Crystals that contain cobalt: degree of spin polarisation near the Fermi level and net spin moment per atom

PBE calculations in FLEUR supplied the degree of spin polarisation near the Fermi level and net spin moment per atom of the 13 crystals that contain cobalt in the following table. Structural relaxation preceded these calculations and was done with PBEsol.

| crystal | degree of spin polarisation (%) | net moment per atom (μB) |
|---|---|---|
| CoIr2Ru3 (C2/m) | 1 | 0.1 |
| Co2Ir2Ru (I4/mmm) | 18 | 0.6 |
| CoNi4Cu5 (P-6m2) | 24 | 0.2 |
| MnBe2Co (Heusler) | 27 | 0.8 |
| CaCoNiAs2 (I-4m2) | 35 | 0.2 |
| MnAl2CoPt4 (R-3m) | 47 | 0.7 |
| FeCoNi2 (Pmma) | 52 | 1.4 |
| GaFe2Co (Heusler) | 54 | 1.4 |
| Co3NiSn2 (Amm2) | 55 | 0.4 |
| FeCoNi (Amm2) | 55 | 1.6 |
| FeCoNi (Pmm2) | 55 | 1.6 |
| Fe2Co3Pd3 (P-4m2) | 62 | 1.5 |
| Co3Cu (I4/mmm) | 74 | 1.2 |

- On the whole, the net spin moment per atom is larger where the degree of spin polarisation near the Fermi level is higher.
- The tendency fails for Co3NiSn2 relative to MnBe2Co: the degree of spin polarisation near the Fermi level is higher for Co3NiSn2 (55 %, as against 27 %), whereas the net spin moment per atom is smaller (0.4 μB, as against 0.8 μB).
- For GaFe2Co and Co3NiSn2 the degree of spin polarisation near the Fermi level is nearly equal (54 %, 55 %), while the net spin moment per atom differs markedly (1.4 μB, 0.4 μB).
- The degree of spin polarisation near the Fermi level ranges from 1 % for CoIr2Ru3 to 74 % for Co3Cu.
- A mean degree of spin polarisation near the Fermi level of 56 % is found for the 5 crystals that contain iron, and of 35 % for the rest.